Below are maximum zone-centre phonon frequency without LO shift and mean nearest-neighbour distance of 12 crystals that contain gallium. All values come from MACE-MPA-0 calculations in MACE.

<table>
<tr><th>crystal</th><th>max. phonon at Γ, no LO shift (cm⁻¹)</th><th>mean nearest-neighbour distance (Å)</th></tr>
<tr><td>Ga3In4BN8 (Pm)</td><td>903</td><td>1.91</td></tr>
<tr><td>V4AlGaB4 (Cmmm)</td><td>872</td><td>2.05</td></tr>
<tr><td>Al3GaIn2N6 (Cm)</td><td>746</td><td>1.95</td></tr>
<tr><td>Al2Ga2Sb3N (Pm)</td><td>578</td><td>2.32</td></tr>
<tr><td>AlGa4BP6 (Cm)</td><td>501</td><td>2.26</td></tr>
<tr><td>AlGa2In3As6 (Cm)</td><td>323</td><td>2.55</td></tr>
<tr><td>KGa9Co2 (P6/mmm)</td><td>301</td><td>2.55</td></tr>
<tr><td>Al2Ga2CoAu (R-3m)</td><td>287</td><td>2.42</td></tr>
<tr><td>AlGaSe3 (R32)</td><td>265</td><td>2.55</td></tr>
<tr><td>CrGa4Fe2WGe4 (I-42m)</td><td>233</td><td>2.48</td></tr>
<tr><td>GaCuTeSe (Cc)</td><td>211</td><td>2.49</td></tr>
<tr><td>GaNiCuPt (F-43m)</td><td>189</td><td>2.58</td></tr>
</table>

- The largest mean nearest-neighbour distance is found for GaNiCuPt and the smallest mean nearest-neighbour distance for Ga3In4BN8, at 2.58 Å and 1.91 Å.
- Crystals with a higher maximum zone-centre phonon frequency without LO shift mostly have a smaller mean nearest-neighbour distance.
- An exception: the maximum zone-centre phonon frequency without LO shift of AlGa2In3As6 is higher than that of CrGa4Fe2WGe4 (323 cm⁻¹ against 233 cm⁻¹), whereas its mean nearest-neighbour distance is larger (2.55 Å against 2.48 Å).